**Calculated band gaps of crystals that contain tungsten**

We calculated the band gaps of 8 crystals that contain tungsten with TPSS, using VASP 6.6.1, and the results are listed below. The geometries come from an earlier relaxation with LDA. We list the mean atomic mass for reference. It is obtained from the formula alone.

```
crystal	band gap (eV)	mean atomic mass (u)
SrCaZnWO6 (Pc)	3.033	47
Sr2ZnWO6 (P2_1/c)	2.963	52
WSnO5 (Pmn2_1)	0.634	55
NbWO4 (Cmmm)	0.000	57
Cs4WTeO6 (P3)	2.451	78
NbW2CN2 (P-6m2)	0.000	83
Ta3WC4 (C2/m)	0.000	97
NiW3 (Fm-3m)	0.000	153
```

Crystals with a larger band gap tend to have a lower mean atomic mass, though not in every case. An example that breaks the pattern: Cs4WTeO6 (band gap 2.451 eV, mean atomic mass 78 u) and WSnO5 (band gap 0.634 eV, mean atomic mass 55 u). Although the band gap of Cs4WTeO6 is larger, its mean atomic mass is higher. Averaged over the 5 crystals that contain oxygen, the band gap is 1.816 eV, compared with 0.000 eV for the rest.